# Values of transverse speed of sound, mean nearest-neighbour distance and isotopically pure lattice thermal conductivity at 300 K for crystals that contain barium

The table lists the transverse speed of sound, mean nearest-neighbour distance and isotopically pure lattice thermal conductivity at 300 K of 6 crystals that contain barium, calculated with PBEsol in VASP.

\begin{tabular}{lrrrr}
\hline
crystal & structure & transverse speed of sound (km/s) & mean nearest-neighbour distance (Å) & lattice thermal conductivity at 300 K, single isotopes (W/(m K)) \\
\hline
Ba2ZnTeO6 & Fm-3m & 2.95 & 2.1544 & 3.9 \\
Ba3HfSn2O9 & P-3m1 & 3.60 & 2.2379 & 5.2 \\
BaCaLi2Bi2 & P-3m1 & 2.11 & 3.0349 & 2.2 \\
BaCl2 & fluorite & 1.89 & 3.1463 & 3.1 \\
Ba2PCl & R-3m & 2.03 & 3.1887 & 1.9 \\
BaTe & rock salt & 1.84 & 3.4844 & 8.2 \\
\hline
\end{tabular}

Ba3HfSn2O9 has the highest transverse speed of sound in the table, 3.60 km/s. The lowest is that of BaTe, 1.84 km/s. The table shows a broad inverse relation between mean nearest-neighbour distance and transverse speed of sound: a larger mean nearest-neighbour distance usually accompanies a lower transverse speed of sound. The trend does not hold for Ba3HfSn2O9 relative to Ba2ZnTeO6: mean nearest-neighbour distance 2.2379 Å against 2.1544 Å, transverse speed of sound 3.60 km/s against 2.95 km/s. The crystal with the larger mean nearest-neighbour distance thus has the higher transverse speed of sound.